The table below lists the static permittivity, elastic constant C44 and electronic permittivity of 7 crystals of space group P3m1 that contain nitrogen, all calculated with PBE in Quantum ESPRESSO 7.5.

| crystal | static relative permittivity | C44 (GPa) | electronic relative permittivity |
|---|---|---|---|
| MgSiN2 | 9.7 | 59 | 4.76 |
| AlGa2N3 | 10.0 | 92 | 5.48 |
| Ga3AlN4 | 10.2 | 93 | 5.57 |
| ScGaN2 | 13.2 | 54 | 6.57 |
| ScInN2 | 13.4 | 47 | 6.93 |
| ScGaInN3 | 57.0 | 83 | 9.66 |
| YScGaN3 | 59.1 | 67 | 9.67 |

The highest elastic constant C44 belongs to Ga3AlN4 (93 GPa), while ScInN2 has the lowest (47 GPa). In this table, the electronic permittivity and the elastic constant C44 show no clear relation to each other. Of the crystals in the table, 4 contain scandium. Their mean elastic constant C44 is 63 GPa, against 81 GPa for the others.